Values of longitudinal speed of sound and elastic constant C33 for 11 crystals of space group I-4m2. They were calculated in GPAW with PBEsol.

```
crystal   longitudinal speed of sound (km/s)  C33 (GPa)
Si2Ge3Sn                                5.35     117.02
Si2Sn                                   5.70     113.45
KLiCdTe2                                2.66      38.57
TiSi2C3                                 9.46     325.85
Zn3TeS2                                 4.67      88.81
TiSnO4                                  6.92     218.51
SiO2                                    8.35     108.77
In3As2P                                 4.27      84.27
KLiHgTe2                                2.42      38.13
KLiZnTe2                                2.96      39.72
In2BP3                                  5.53     156.28
```

TiSi2C3 has the highest longitudinal speed of sound in the table, 9.46 km/s. KLiHgTe2 has the lowest longitudinal speed of sound, 2.42 km/s. The longitudinal speed of sound follows the elastic constant C33 in most cases. A higher elastic constant C33 tends to mean a higher longitudinal speed of sound. In2BP3 goes against this: its elastic constant C33 is higher than that of SiO2 (156.28 GPa against 108.77 GPa), yet its longitudinal speed of sound is lower (5.53 km/s against 8.35 km/s). The series KLiZnTe2 2.96 km/s, KLiCdTe2 2.66 km/s, KLiHgTe2 2.42 km/s replaces one element by the next one down its group. The longitudinal speed of sound decreases every time.